# Volume per atom and formation energy: results for crystals of space group R32

We ran PBE calculations in Quantum ESPRESSO for 17 crystals of space group R32. The table shows the resulting volume per atom and formation energy.

```
crystal     volume per atom (Å³)  formation energy (eV/atom)
LaYAl2O6                  10.838                      -3.245
SrSc2ZrO6                 12.984                      -3.228
BaSc2ZrO6                 13.557                      -3.174
CaZrAl2O6                 10.146                      -3.031
SrZrAl2O6                 10.547                      -2.971
MgZrAl2O6                  9.716                      -2.932
BaHfAl2O6                 11.185                      -2.840
NaLiTa2O6                 11.510                      -2.652
Sc2PbB2O7                 17.067                      -2.609
HfCdO3                    13.598                      -2.479
SrAl2SnO6                 10.788                      -2.398
KNb2CuO6                  12.152                      -2.131
CaHfS3                    23.688                      -1.737
GeO2                      19.453                      -1.565
CsLiNb2Se6                25.387                      -0.716
Mg5Au                     20.387                      -0.201
Mg5In                     22.983                      -0.042
```

The highest formation energy is found for Mg5In (-0.042 eV/atom), the lowest formation energy for LaYAl2O6 (-3.245 eV/atom). Crystals with a higher formation energy mostly have a larger volume per atom as well.

The trend fails for SrAl2SnO6 and BaSc2ZrO6. SrAl2SnO6 has the higher formation energy of the two, -2.398 eV/atom against -3.174 eV/atom. Still, its volume per atom is smaller, at 10.788 Å³ against 13.557 Å³. The mean formation energy is -2.712 eV/atom for the 13 crystals that contain oxygen and -0.674 eV/atom for the rest. The formation energy follows no single direction down the group. The values are MgZrAl2O6 -2.932 eV/atom, CaZrAl2O6 -3.031 eV/atom, SrZrAl2O6 -2.971 eV/atom.

These calculations do not show whether all of these crystals can be made. Some exist only on paper.